## Crystals of space group Imm2 that contain phosphorus: band gaps

Using RPBE as implemented in GPAW, we obtain the band gaps of 6 crystals of space group Imm2 that contain phosphorus, shown in the table. All crystal structures are relaxed beforehand with PBE. We take the mean atomic mass from the formula, so it does not depend on the calculations.

```
crystal	mean atomic mass (u)	band gap (eV)
Ga3BiSbP	95	0.000
Ga3SbAsP	73	0.200
In5AsP4	77	0.314
Ga3AsP2	58	1.220
Ga5AsP4	55	1.390
Al5AsP4	33	1.520
```

In most cases, the crystal with the larger band gap has the lower mean atomic mass. Compared with Ga3SbAsP, In5AsP4 has a larger band gap (0.314 eV against 0.200 eV) but a higher mean atomic mass (77 u against 73 u), contrary to the trend. The largest band gap belongs to Al5AsP4, with 1.520 eV. At the other end, the band gap of Ga3BiSbP is smallest, with 0.000 eV. In the series Al5AsP4 1.520 eV, Ga5AsP4 1.390 eV, In5AsP4 0.314 eV, where only one element moves down its group, the band gap falls at every step. Calculations with RPBE usually give band gaps below the measured values.